The table below lists the lattice parameter b, mean nearest-neighbour distance and formation energy of 9 crystals of space group Cm that contain arsenic, all calculated with vdW-DF-cx in SIESTA.

```
crystal        b (Å)  mean nearest-neighbour distance (Å)  formation energy (eV/atom)
In6Sb3As2P     4.475                                2.685                     -0.1021
GaInSbAs       4.337                                2.591                     -0.1195
In8Sb3As5      4.460                                2.691                     -0.1199
Ga2In2Sb3As    4.436                                2.632                     -0.1234
AlGa2InSb3As   4.359                                2.614                     -0.1462
Ga2In4Sb2AsP3  4.269                                2.546                     -0.1467
Ga8Sb3As5      4.179                                2.515                     -0.2228
WMoAs2P2       3.222                                2.375                     -0.2571
Al8Sb3As5      4.175                                2.515                     -0.3377
```

Looking down the lattice parameter b column, the values run from 3.222 Å for WMoAs2P2 up to 4.475 Å for In6Sb3As2P. Crystals with a larger lattice parameter b tend, on the whole, to have a larger mean nearest-neighbour distance as well.

This does not hold for every pair. Although the lattice parameter b of In6Sb3As2P (4.475 Å) is larger than that of In8Sb3As5 (4.460 Å), the mean nearest-neighbour distance of In6Sb3As2P is smaller: 2.685 Å against 2.691 Å. Of the crystals listed, 6 contain indium. Their mean lattice parameter b is 4.389 Å, against 3.859 Å for the others.